**Films that contain nitrogen and their calculated density of states near the Fermi level, work function and mean nearest-neighbour distance**

In this exercise we examine 10 films that contain nitrogen. The table reports their density of states near the Fermi level, work function and mean nearest-neighbour distance, each calculated with LDA as implemented in SIESTA.

| crystal | crystal structure | film | DOS within 0.2 eV of the Fermi level (states/eV per atom) | work function (eV) | mean nearest-neighbour distance (Å) |
|---|---|---|---|---|---|
| ZnSnN2(11-20) | P-6m2 | 3.6 Å | 0.21 | 4.737 | 2.03 |
| Zr3CN2(010) | Immm | 9.3 Å | 0.24 | 2.626 | 2.20 |
| TaN(10-10) | NiAs type | 10.1 Å | 0.27 | 4.620 | 2.14 |
| Ta2NbCN2(10-10) | – | 9 Å, C at the surface | 0.40 | 4.703 | 2.04 |
| AlFe2N3(110) | – | 9 Å, Al at the surface | 0.46 | 4.683 | 1.78 |
| Ta2NbN3(10-10) | – | 9 Å, N at the surface | 0.51 | 4.630 | 2.03 |
| MnFe2N3(110) | – | 9 Å, Mn at the surface | 0.51 | 5.391 | 1.77 |
| VMoN2(10-10) | P-3m1 | 4.9 Å | 0.54 | 4.673 | 2.00 |
| Fe2NiN3(110) | – | 9 Å, Ni at the surface | 0.66 | 5.148 | 1.76 |
| FeN(110) | – | 9 Å, Fe at the surface | 0.68 | 5.326 | 1.78 |

The density of states near the Fermi level ranges from 0.21 states/eV per atom for ZnSnN2(11-20) to 0.68 states/eV per atom for FeN(110). In most cases, the crystals whose density of states near the Fermi level is higher are those whose mean nearest-neighbour distance is smaller. Consider, as a counterexample, TaN(10-10) and ZnSnN2(11-20). The density of states near the Fermi level is 0.27 states/eV per atom for TaN(10-10) and 0.21 states/eV per atom for ZnSnN2(11-20), whereas the mean nearest-neighbour distance is 2.14 Å and 2.03 Å, so the mean nearest-neighbour distance of TaN(10-10) is larger despite its higher density of states near the Fermi level.